Values of formation energy, volume per atom and density in crystals that contain copper

What follows is a table of formation energy, volume per atom and density for 7 crystals that contain copper, computed with PET-MAD-S 1.6+D3(BJ) in UPET 0.3.1.

```
crystal              formation energy (eV/atom)  volume per atom (Å³)  density (g/cm³)
CsNa2CuS2 (P4mm)                        -0.7584                  27.4              3.1
Cd2Cu3AgGe2Te8 (C2)                     -0.1981                  29.0              6.1
CuBr (P6_3/mmc)                         -0.3801                  21.3              5.6
CuInS2 (R3m)                            -0.6256                  19.2              5.2
AlCuSeS (P-4)                           -0.8723                  19.6              4.3
Al2Cu2TeSe3 (C2)                        -0.6369                  22.6              5.0
CuCl (I4_1/amd)                         -0.5301                  19.8              4.1
```

- Cd2Cu3AgGe2Te8 has the highest density in the table, at 6.1 g/cm³. The lowest density belongs to CsNa2CuS2, at 3.1 g/cm³.
- As a rough guide, the crystals whose density is higher are mostly also the ones whose formation energy is higher.
- Compare Al2Cu2TeSe3 with CuCl: the density is 5.0 g/cm³ for Al2Cu2TeSe3 and 4.1 g/cm³ for CuCl, so Al2Cu2TeSe3 has the higher density. Even so, its formation energy of -0.6369 eV/atom is lower than the -0.5301 eV/atom of CuCl.